The table below lists the density, volume per atom and band gap of 6 crystals that contain oxygen, calculated with MS-PBEl in VASP 6.6.1. From the formula alone follows the mean atomic mass, so this column is not a calculated result.

| crystal | mean atomic mass (u) | density (g/cm³) | volume per atom (Å³) | band gap (eV) |
|---|---|---|---|---|
| TiO2 (P4_2/mnm) | 26.62 | 4.142 | 10.67 | 2.18 |
| Ba2ZrTiO6 (P4/mmm) | 50.97 | 6.007 | 14.09 | 2.15 |
| In2O3 (R-3c) | 55.53 | 7.032 | 13.11 | 1.32 |
| ZrO2 (fluorite) | 41.07 | 6.126 | 11.13 | 3.70 |
| TiGeO4 (I-4m2) | 30.75 | 4.538 | 11.25 | 2.81 |
| SnO2 (fluorite) | 50.24 | 7.532 | 11.08 | 0.31 |

For density, the extremes are SnO2 with 7.532 g/cm³ and TiO2 with 4.142 g/cm³. On the whole, the density follows the mean atomic mass, with a higher mean atomic mass usually accompanied by a higher density. For Ba2ZrTiO6 and ZrO2, the tendency is reversed. Although Ba2ZrTiO6 has the higher mean atomic mass (50.97 u against 41.07 u), its density of 6.007 g/cm³ is lower than that of ZrO2, 6.126 g/cm³.